### Results for aluminium-doped crystals: substitution energy and change in volume per atom

I used VASP with LDA to calculate the substitution energy and change in volume per atom for 15 aluminium-doped crystals. The table gives the values I obtained.

| crystal | crystal structure | defect | substitution energy (eV) | change in volume (%) |
|---|---|---|---|---|
| Zr3Si5C8 | P-4 | Al-doped, cell of 32 atoms | 0.1 | −4.94 |
| Ge3Sn3N8 | Pm | Al-doped, cell of 28 atoms | −2.2 | −2.01 |
| Sc3In2N5 | Immm | Al-doped, cell of 30 atoms | 2.2 | −1.44 |
| Ge3Sn | Pmn2_1 | Al-doped, cell of 32 atoms | 0.0 | −1.41 |
| SiGe4Sn3 | P-43m | Al-doped, cell of 32 atoms | 0.0 | −1.24 |
| MgSnSeS | R3m | Al-doped, cell of 28 atoms | 1.5 | −0.76 |
| HfNiSn | half-Heusler | Al-doped, cell of 24 atoms | 0.9 | −0.72 |
| GaIn3N4 | Pm | Al-doped, cell of 32 atoms | −1.8 | −0.42 |
| LuScO3 | P3m1 | Al-doped, cell of 30 atoms | 2.0 | −0.19 |
| Mg2ZnO3 | P3m1 | Al-doped, cell of 36 atoms | −2.4 | 0.19 |
| Ga4AsP3 | P-4m2 | Al-doped, cell of 32 atoms | −0.3 | 0.22 |
| Si7Ge | R3m | Al-doped, cell of 32 atoms | 0.9 | 0.51 |
| SiGe | Pm | Al-doped, cell of 32 atoms | 0.5 | 0.71 |
| Fe2SiO4 | spinel | Al-doped, cell of 28 atoms | −0.3 | 0.96 |
| SiO2 | I-42d | Al-doped, +1% biaxial strain in the (001) plane, cell of 24 atoms | 2.7 | 3.25 |

As far as this table shows, the change in volume per atom does not follow the substitution energy in any obvious way. The mean change in volume per atom is 1.05 % among the 4 crystals that contain oxygen and −1.05 % among those that do not. All defects I considered are neutral. Their energies refer to atoms exchanged with the pure elements.